The table below lists the shear modulus, mean nearest-neighbour distance and bulk modulus of 10 crystals that contain gallium, calculated with PET-OMat-S+D3(BJ) in UPET 0.3.1.

```
crystal	structure	shear modulus (GPa)	mean nearest-neighbour distance (Å)	bulk modulus (GPa)
Ga2In3P5	C2	37	2.42	71.3
GaAlAs2	R3m	40	2.46	69.8
GaIn5P6	P3m1	32	2.50	67.3
AlGaSbAs	R3m	33	2.52	59.1
Al3Ga2InSb6	Pm	26	2.67	50.5
Al3GaAg4Te4Se4	C2	13	2.53	50.3
Ga4BiSb3	Cc	25	2.66	46.8
Ga8Te4SeS3	P3m1	17	2.49	29.6
AlGaIn2Te2Se2	Pm	15	2.58	27.9
AlGaIn2Te4	P3m1	15	2.70	26.7
```

Of the crystals in the table, AlGaIn2Te4 has the largest mean nearest-neighbour distance (2.70 Å) and Ga2In3P5 the smallest (2.42 Å). As a general tendency, rather than a rule, the crystals with a higher bulk modulus are those with a smaller mean nearest-neighbour distance. Al3Ga2InSb6 departs from this tendency: its bulk modulus is higher than that of Ga8Te4SeS3 (50.5 GPa against 29.6 GPa), yet its mean nearest-neighbour distance is larger (2.67 Å against 2.49 Å).